For 6 crystals of space group P4/mmm, the product of resistivity and mean free path and basal-plane Drude plasma energy were calculated with LDA using FLEUR. The results are collected in the following table. All calculations used structures that had previously been relaxed with PBE. Mean atomic masses are also listed. They follow from the formula of each crystal rather than from the calculations.

```
crystal  resistivity × mean free path (×10⁻¹⁶ Ω m²)  mean atomic mass (u)  basal-plane Drude plasma energy (eV)
NiCu                                          6.808                  61.1                                 5.881
AlAg                                          8.114                  67.4                                 8.584
AgPd                                          9.661                 107.1                                 6.725
InSn                                          7.354                 116.8                                 9.747
RhIr                                          3.715                 147.6                                 9.672
SnPb                                          8.342                 163.0                                 9.065
```

Crystals with a higher mean atomic mass tend to have a higher basal-plane Drude plasma energy as well, although the relation is not strict. The trend does not hold for all pairs. The mean atomic mass of SnPb is higher than that of InSn (163.0 u against 116.8 u), but its basal-plane Drude plasma energy is lower (9.065 eV against 9.747 eV). Among the entries, InSn has the highest basal-plane Drude plasma energy, at 9.747 eV, and NiCu has the lowest basal-plane Drude plasma energy, at 5.881 eV.